We calculated the volume per atom and density of 9 crystals that contain molybdenum with r2SCAN+D3(BJ) in VASP, and the table collects the results. The mean atomic mass needs no calculation beyond the formula itself. These results say nothing about whether each crystal can be made. Several exist only as calculated structures.

| crystal | structure | volume per atom (Å³) | density (g/cm³) | mean atomic mass (u) |
|---|---|---|---|---|
| W3MoTe4Se4 | Pm | 24.051 | 8.5 | 123 |
| TiW2MoSe8 | Pmm2 | 20.790 | 7.6 | 95 |
| Hf2WMoSe3S5 | Pm | 20.849 | 6.9 | 86 |
| W2MoSe2S4 | Cm | 18.801 | 7.4 | 83 |
| Hg2MoO4 | P2_1/c | 17.599 | 7.6 | 80 |
| Mo2Se3S | Imm2 | 19.816 | 6.4 | 77 |
| ReMoSeS3 | Pm | 18.313 | 6.9 | 76 |
| MoSeS | P-6m2 | 19.116 | 6.0 | 69 |
| NbMoS4 | P-3m1 | 18.616 | 4.7 | 53 |

The density ranges from 4.7 g/cm³ for NbMoS4 to 8.5 g/cm³ for W3MoTe4Se4. A higher mean atomic mass tends to go with a higher density in this table.

For Hf2WMoSe3S5 and Hg2MoO4, the mean atomic mass is 86 u and 80 u, and the density is 6.9 g/cm³ and 7.6 g/cm³. Here the crystal with the higher mean atomic mass has the lower density, against the tendency. Density is the ratio of mean atomic mass to volume per atom. The atoms of Hf2WMoSe3S5 are heavier than those of Hg2MoO4, but the volume per atom is larger by more: 20.849 Å³ against 17.599 Å³. Hence Hf2WMoSe3S5 is the less dense crystal. The 6 crystals that contain sulfur have a mean density of 6.4 g/cm³, the others one of 7.9 g/cm³.